### Table of effective electron mass, band gap and effective hole mass for crystals that contain zinc

For 6 crystals that contain zinc the effective electron mass, band gap and effective hole mass were computed with v2-sregTM, using VASP 6.6.1, and the results are listed below. All structures used here come from an earlier relaxation with PBEsol. Keep in mind that the average atomic mass is simply worked out from the formula and involves no calculation of the crystal.

```
crystal	structure	electron mass (mₑ)	mean atomic mass (u)	band gap (eV)	hole mass (mₑ)
ZnIn2Se4	P-42m	0.147	87	1.3	0.3
ZnIn2Se2S2	Cmm2	0.175	74	1.3	0.4
ZnIn2S4	P-42m	0.204	60	1.8	0.5
Zn2GaPN4	I-4	0.292	36	2.6	1.0
Zn2AlPN4	I-4	0.337	31	3.1	1.2
ScZn2PN4	I-4	0.458	33	2.3	1.4
```

Ranking the entries by their effective electron masses gives precisely the same ranking as sorting them by their effective hole masses. At the top end of the effective hole mass column sits ScZn2PN4 with 1.4 mₑ. At the bottom end sits ZnIn2Se4 with 0.3 mₑ. The mean effective hole mass is 0.4 mₑ for the 3 crystals that contain indium and 1.2 mₑ for all the others.